For 9 crystals of space group P-62m, we calculated the density of states near the Fermi level and maximum atomic spin moment with r2SCAN, using VASP, and the results are collected in the table below. All structures had previously been relaxed with PBEsol, a different method from the one used for the properties.

```
crystal      DOS within 0.2 eV of the Fermi level (states/eV per atom)  max. spin moment of an atom (μB)
Ti3Co3SiGe2                                                        0.6                             0.389
PdRuSi                                                             0.6                             0.463
Hf3Co3SiGe2                                                        0.5                             0.715
CeCdPd                                                             1.3                             0.849
CeHgPd                                                             1.3                             0.861
CoRhAs                                                             0.6                             1.527
ScV3As5                                                            0.6                             1.542
Co5Cu                                                              0.6                             1.791
MnNiP                                                              0.6                             2.981
```

- Among these crystals, MnNiP has the largest maximum atomic spin moment at 2.981 μB, while Ti3Co3SiGe2 has the smallest at 0.389 μB.
- No clear connection between the density of states near the Fermi level and the maximum atomic spin moment emerges from these values.
- Averaged over the 3 crystals that contain silicon, the maximum atomic spin moment is 0.522 μB, compared with 1.592 μB for the remaining ones.